For 9 point defects in crystals that contain oxygen I calculated the substitution energy and gap between filled and empty levels with PBEsol, using VASP, and collected the results in the table below.

| crystal | crystal structure | defect | substitution energy (eV) | gap between filled and empty levels (eV) |
|---|---|---|---|---|
| Al2O3 | C2/m | Ga-doped, cell of 30 atoms | 3.022 | 4.2 |
| SrBi2O6 | P-31m | N-doped, cell of 27 atoms | 4.529 | 1.0 |
| NaNO2 | Imm2 | S-doped, cell of 32 atoms | −1.498 | 0.7 |
| AlAsN2O | Cc | Hg-doped, cell of 30 atoms | 7.493 | 0.2 |
| PbO2 | rutile | S-doped, cell of 24 atoms | 2.204 | 0.1 |
| Mg2ZnO3 | Immm | Cl-doped, cell of 30 atoms | 5.386 | 0.0 |
| AlIn3O6 | R3 | Cd-doped, cell of 40 atoms | 2.954 | 0.0 |
| SiGeO4 | I4_1md | Ga-doped, cell of 36 atoms | 1.308 | 0.0 |
| LaN3O6 | R3m | Sr-doped, cell of 50 atoms | 2.537 | 0.0 |

The mean gap between filled and empty levels is 1.5 eV for the 3 crystals that contain aluminium and 0.3 eV for all the others. For these crystals, knowing the substitution energy doesn't tell you much about the gap between filled and empty levels. All defects here are neutral. Their energies refer to atoms exchanged with the pure elements.